A table of point defects in crystals that contain molybdenum with their distance to the site's neighbours and density of states near the Fermi level

For this exercise, the distance to the site's neighbours and density of states near the Fermi level of 19 point defects in crystals that contain molybdenum were calculated with PBEsol, using VASP, and collected in the table below.

| crystal | crystal structure | defect | mean distance to neighbours (Å) | DOS within 0.4 eV of the Fermi level (states/eV per atom) |
|---|---|---|---|---|
| Ti2WMoSi4 | Pmm2 | Zr-doped, cell of 32 atoms | 2.82 | 0.458 |
| NbAl10Mo | R-3 | 10% Zn | 2.80 | 0.404 |
| IrMo3 | Pm-3n | 25% Pt | 2.77 | 1.063 |
| WMo | CsCl type | 6.25% Nb | 2.74 | 0.533 |
| Ti3MoSi4 | Pm | 25% Sn | 2.74 | 0.641 |
| TaCo2Mo | Cmmm | 6.25% Pd | 2.70 | 0.940 |
| TaCo4Mo | F-43m | Mn-doped, cell of 24 atoms | 2.70 | 1.537 |
| WMoSi3Ge | Cm | 16.7% As | 2.66 | 0.170 |
| W3MoSi8 | Cmmm | As-doped, cell of 24 atoms | 2.65 | 0.172 |
| W3Mo2Si10 | C2/m | 10% Al | 2.64 | 0.209 |
| NiMo | P4/mmm | 12.5% W, +1.6% biaxial strain in the (001) plane | 2.63 | 1.003 |
| ReMoTe2S2 | Imm2 | 25% P | 2.37 | 0.510 |
| CrMo2N3 | P-6m2 | 12.5% Sb | 2.34 | 0.645 |
| Zr3MoC4 | R-3m | 25% B | 2.32 | 0.261 |
| WMoN2 | P3m1 | 25% Ta | 2.18 | 0.339 |
| HfMoN2 | P-6m2 | W-doped, cell of 36 atoms | 2.17 | 0.519 |
| W2MoN3 | P-6m2 | Ti-doped, cell of 24 atoms | 2.15 | 0.432 |
| HfMoCN | P-6 | Ru-doped, cell of 36 atoms | 2.14 | 0.293 |
| GaMo2C | P6_3/mmc | 12.5% N | 2.10 | 0.585 |

At one end of the range stood Mn-doped TaCo4Mo, with a density of states near the Fermi level of 1.537 states/eV per atom, the highest density of states near the Fermi level in the table. At the other end stood WMoSi3Ge with 16.7% As, with 0.170 states/eV per atom. Knowing the distance to the site's neighbours of a crystal in this set did not tell us much about its density of states near the Fermi level. Taking only the 7 crystals that contain tungsten, we obtained a mean density of states near the Fermi level of 0.330 states/eV per atom, compared with 0.700 states/eV per atom for all others. Although their distances to the site's neighbours were close (2.65 Å for As-doped W3MoSi8, 2.63 Å for NiMo with 12.5% W), the densities of states near the Fermi level differed clearly: 0.172 states/eV per atom against 1.003 states/eV per atom.